For 18 point defects in crystals that contain titanium I calculated the change in volume per atom and distance to the site's neighbours with GFN1-xTB, using tblite, and collected the results below.

<table>
<tr><th>crystal</th><th>crystal structure</th><th>defect</th><th>change in volume (%)</th><th>mean distance to neighbours (Å)</th></tr>
<tr><td>Ti</td><td>hcp</td><td>Zn-doped, cell of 36 atoms</td><td>-1.760</td><td>2.93</td></tr>
<tr><td>TiMoSe4</td><td>P-6m2</td><td>As-doped, cell of 24 atoms</td><td>-3.110</td><td>2.64</td></tr>
<tr><td>Ti2CuS4</td><td>spinel</td><td>In-doped, cell of 28 atoms</td><td>-1.529</td><td>2.48</td></tr>
<tr><td>TiO</td><td>P-62m</td><td>16.7% Pb</td><td>8.552</td><td>2.44</td></tr>
<tr><td>Ti6CN5</td><td>C2/m</td><td>Se-doped, cell of 24 atoms</td><td>7.304</td><td>2.39</td></tr>
<tr><td>Ti4CN3</td><td>P4/mmm</td><td>S-doped, cell of 32 atoms</td><td>3.897</td><td>2.32</td></tr>
<tr><td>Ti4C3N</td><td>Pm-3m</td><td>Cl-doped, cell of 32 atoms</td><td>3.350</td><td>2.32</td></tr>
<tr><td>Ti2CN</td><td>Pmmn</td><td>S-doped, cell of 32 atoms</td><td>3.918</td><td>2.32</td></tr>
<tr><td>Ti8C5</td><td>R-3m</td><td>5% P</td><td>2.285</td><td>2.31</td></tr>
<tr><td>Ti5CN4</td><td>I4/m</td><td>Mo-doped, cell of 30 atoms</td><td>-0.148</td><td>2.21</td></tr>
<tr><td>TiC</td><td>rock salt</td><td>Mg-doped, cell of 54 atoms</td><td>-0.779</td><td>2.21</td></tr>
<tr><td>Ti3CN2</td><td>P-3m1</td><td>8.33% Hf</td><td>1.152</td><td>2.21</td></tr>
<tr><td>Ti8N5</td><td>P-4m2</td><td>F-doped, cell of 26 atoms</td><td>1.222</td><td>2.15</td></tr>
<tr><td>TiN</td><td>rock salt</td><td>6.25% Zr</td><td>-0.208</td><td>2.15</td></tr>
<tr><td>Ti2O</td><td>CdI2 type</td><td>N-doped, cell of 27 atoms</td><td>-0.504</td><td>2.13</td></tr>
<tr><td>Ti2N</td><td>I4_1/amd</td><td>25% C</td><td>1.052</td><td>2.12</td></tr>
<tr><td>Ti4CN</td><td>Cmmm</td><td>W-doped, cell of 24 atoms</td><td>-2.250</td><td>2.12</td></tr>
<tr><td>Ti4O5</td><td>I4/m</td><td>N-doped, cell of 36 atoms</td><td>-0.370</td><td>2.02</td></tr>
</table>

The largest change in volume per atom belongs to TiO with 16.7% Pb (8.552 %), the smallest to As-doped TiMoSe4 (-3.110 %). Sorting by distance to the site's neighbours tells little about change in volume per atom. The two look unrelated in this set.